Below you'll find 8 crystals of three elements with their minimum direct gap and mean nearest-neighbour distance. These are calculated values. The method was PBEsol+D3, run in SIESTA. The mean atomic mass is simply taken from the composition.

| crystal | structure | minimum direct gap (eV) | mean atomic mass (u) | mean nearest-neighbour distance (Å) |
|---|---|---|---|---|
| AlGaO3 | R-3 | 4.090 | 28.94 | 1.88 |
| ZnGa2O4 | spinel | 2.768 | 38.40 | 1.97 |
| LiZnN | half-Heusler | 0.811 | 28.78 | 2.09 |
| Mg5ZnO6 | Cmmm | 3.892 | 23.57 | 2.10 |
| B4Sb3As | I-42m | 0.868 | 60.43 | 2.16 |
| Al5InP6 | P31m | 2.131 | 36.30 | 2.38 |
| Al2Ga3As5 | R3m | 0.917 | 63.77 | 2.46 |
| SrMgSe2 | R-3m | 2.375 | 67.47 | 2.85 |

The mean nearest-neighbour distance ranges from 1.88 Å for AlGaO3 to 2.85 Å for SrMgSe2. Crystals with a higher mean atomic mass mostly have a larger mean nearest-neighbour distance as well. It is a tendency, not a strict rule. AlGaO3 and Mg5ZnO6 go against this. AlGaO3 has the higher mean atomic mass, 28.94 u against 23.57 u. Yet its mean nearest-neighbour distance is smaller, 1.88 Å against 2.10 Å.